### Mean nearest-neighbour distance, density and elastic constant C33 of crystals that contain titanium

The table below gives the mean nearest-neighbour distance, density and elastic constant C33 of 9 crystals that contain titanium, calculated with SevenNet-0+D3(BJ) in SevenNet 0.13.0. The column for mean atomic mass follows from each formula alone and is independent of the calculations.

| crystal | structure | mean nearest-neighbour distance (Å) | density (g/cm³) | mean atomic mass (u) | C33 (GPa) |
|---|---|---|---|---|---|
| Zr2HfTiSe8 | I-42m | 2.61 | 6.35 | 86.71 | 122.10 |
| ZrTiSe2S2 | P3m1 | 2.53 | 4.77 | 60.19 | 51.27 |
| TiSnS4 | P3m1 | 2.50 | 3.97 | 49.14 | 36.34 |
| Zr2TiVS8 | P-3m1 | 2.48 | 3.84 | 44.81 | 50.86 |
| La2TiInO6 | R-3 | 2.11 | 6.70 | 53.65 | 182.80 |
| Sc4ZrTi2O12 | R-3 | 2.00 | 4.31 | 29.41 | 185.68 |
| MgTiO3 | R3c | 1.90 | 3.88 | 24.03 | 251.47 |
| Ti2N2O | I4/mmm | 1.89 | 3.28 | 27.95 | 208.37 |
| TiSiO4 | R-3m | 1.70 | 1.89 | 23.32 | 217.00 |

The elastic constant C33 and the mean nearest-neighbour distance broadly move in opposite directions: entries whose elastic constant C33 is higher mostly have a mean nearest-neighbour distance that is smaller. One departure from the trend involves Zr2HfTiSe8 and TiSnS4. The elastic constant C33 is 122.10 GPa for Zr2HfTiSe8 and 36.34 GPa for TiSnS4, whereas the mean nearest-neighbour distance is 2.61 Å and 2.50 Å respectively, so the mean nearest-neighbour distance of Zr2HfTiSe8 is larger despite its higher elastic constant C33. Averaged over the 3 crystals that contain sulfur, the elastic constant C33 is 46.16 GPa. For the remaining crystals the average is 194.57 GPa.